The band gaps in this table come from r2SCAN calculations in VASP 6.6.1 and cover 6 crystals of space group P2_1/m. Before these calculations, the structures had been relaxed with PBEsol. Mean atomic masses are not from the calculations but from the formulas.

| crystal | band gap (eV) | mean atomic mass (u) |
|---|---|---|
| ZrTiO4 | 3.3 | 33.85 |
| Ge2SiN4 | 3.5 | 32.77 |
| ZrTiS4 | 0.8 | 44.56 |
| InBi | 0.0 | 161.90 |
| ZrTiSe4 | 0.5 | 75.83 |
| ZrSi2N4 | 2.3 | 29.06 |

Sorting by mean atomic mass puts the crystals roughly, but not exactly, in order of falling band gap. One case against the trend: for ZrTiO4 the mean atomic mass is 33.85 u and the band gap is 3.3 eV, for ZrSi2N4 the mean atomic mass is 29.06 u and the band gap is 2.3 eV. The higher mean atomic mass here comes with the larger band gap. Down the group, the band gap falls each time: ZrTiO4 3.3 eV, ZrTiS4 0.8 eV, ZrTiSe4 0.5 eV.